Table of effective electron mass and minimum direct gap for crystals of four elements

The table below gives the effective electron mass and minimum direct gap of 16 crystals of four elements, calculated with MS2 in GPAW 26.7.0. The crystal structures were relaxed beforehand with a different method, PBE. The mean atomic mass follows from the formula of each crystal and was not calculated.

| crystal | structure | electron mass (mₑ) | mean atomic mass (u) | minimum direct gap (eV) |
|---|---|---|---|---|
| HfTi2SnO8 | Imm2 | 0.8 | 43.41 | 2.217 |
| AlIn2As2P | Cm | 0.1 | 72.91 | 0.895 |
| NaLiBrCl | R3m | 0.4 | 36.32 | 5.239 |
| KLi4Ag3S4 | P-43m | 0.2 | 43.23 | 1.195 |
| Ba2ClOF | Cmme | 0.5 | 69.02 | 3.497 |
| K2Na2PBr | P4mm | 0.2 | 39.18 | 0.593 |
| Li2TaNbO6 | P4/m | 0.5 | 38.37 | 2.643 |
| Na2Tl2PBr | P4mm | 0.3 | 94.27 | 0.464 |
| AlGaIn2O6 | P-6m2 | 0.2 | 42.23 | 2.102 |
| RbSrIBr2 | P4/mmm | 0.4 | 91.96 | 4.548 |
| Ba2TiSnO6 | Amm2 | 0.4 | 53.72 | 2.776 |
| Mg3Zn2CdSe6 | P3m1 | 0.2 | 65.83 | 1.605 |
| Al3SbAsP | P3m1 | 0.3 | 51.43 | 1.147 |
| AlGa2BAs4 | Pm | 0.2 | 59.62 | 1.006 |
| KLiTe2H2 | Pm | 0.7 | 50.54 | 2.784 |
| BaSrTeO | P4/mmm | 0.3 | 92.14 | 1.466 |

A larger minimum direct gap usually goes with a larger effective electron mass in this table. This is a tendency, and it has exceptions. NaLiBrCl and HfTi2SnO8 run against this: NaLiBrCl has the larger minimum direct gap (5.239 eV against 2.217 eV), yet its effective electron mass is smaller (0.4 mₑ against 0.8 mₑ).

Look also at KLi4Ag3S4 and Na2Tl2PBr. The minimum direct gap is larger for KLi4Ag3S4, with 1.195 eV against 0.464 eV for Na2Tl2PBr. The effective electron mass of KLi4Ag3S4, however, is smaller: 0.2 mₑ for KLi4Ag3S4 against 0.3 mₑ for Na2Tl2PBr. The mean minimum direct gap is 0.775 eV for the 4 crystals that contain phosphorus and 2.590 eV for all the others.